Calculated band gap and density of crystals of space group Pm

We have now completed HSE06 calculations in the unnamed code for 18 crystals of space group Pm, and the table below gives the resulting band gap and density for each of them.

| crystal | band gap (eV) | density (g/cm³) |
|---|---|---|
| TaNbMo2As8 | 0.00 | 8.6 |
| Si3Ge2SnN8 | 4.12 | 4.6 |
| MgCd5Te6 | 1.77 | 5.3 |
| Cs4Sn4Br5Cl7 | 3.61 | 3.8 |
| MgZn3Se4 | 2.56 | 4.6 |
| HfTi2MoSi4 | 0.00 | 6.7 |
| Al2AgAu | 0.00 | 8.7 |
| Si2Ge3SnN8 | 3.79 | 4.9 |
| Cs4Sn4BrCl11 | 3.81 | 3.6 |
| MgCd2Te3 | 2.02 | 5.0 |
| SiGe4SnN8 | 3.45 | 5.2 |
| Ta2NbCN2 | 0.00 | 11.9 |
| Y7ScO12 | 4.37 | 5.7 |
| Cu2SeC2SN2 | 3.27 | 3.1 |
| InCuSeS | 0.92 | 5.2 |
| Ti2Al3Ag3 | 0.00 | 6.3 |
| AlGaCd2As2S2 | 1.72 | 4.6 |
| Mg2ZnNiO4 | 2.23 | 4.2 |

In most cases, the crystals whose band gap is larger are those whose density is lower. The comparison between Y7ScO12 and Mg2ZnNiO4 runs the other way. Although the band gap of Y7ScO12 is larger, at 4.37 eV against 2.23 eV, its density is higher, at 5.7 g/cm³ against 4.2 g/cm³. The highest density in the table belongs to Ta2NbCN2 (11.9 g/cm³), and the lowest to Cu2SeC2SN2 (3.1 g/cm³).